**Films with (110) faces: calculated mean nearest-neighbour distance and density of states near the Fermi level**

For 9 films with (110) faces we collect here the mean nearest-neighbour distance and density of states near the Fermi level, obtained from calculations with PBEsol in VASP 6.6.1.

```
crystal       crystal structure                     film  mean nearest-neighbour distance (Å)  DOS within 0.2 eV of the Fermi level (states/eV per atom)
CuPtO2(110)                Pmna                    4.9 Å                                 1.90                                                      0.664
MnFeNi(110)                I4mm                    3.4 Å                                 2.39                                                      1.096
HfCo(110)                     –   9 Å, Hf at the surface                                 2.56                                                      0.674
TiNbRu2(110)             P4/mmm                    6.5 Å                                 2.62                                                      0.791
Ti4CuAg(110)             P4/mmm                    8.2 Å                                 2.65                                                      1.446
LiAl(110)                 Fd-3m                    9.0 Å                                 2.70                                                      0.308
Mg2ZnPd(110)             P4/mmm                    9.1 Å                                 2.71                                                      0.398
MgAgSb(110)        half-Heusler                    9.2 Å                                 2.74                                                      0.143
RaHf2(110)                    –  11 Å, Hf at the surface                                 2.95                                                      2.136
```

In this set, no crystal exceeds RaHf2(110) in mean nearest-neighbour distance (2.95 Å), and none falls below CuPtO2(110) (1.90 Å). The density of states near the Fermi level does not follow the mean nearest-neighbour distance in any recognisable way across this set.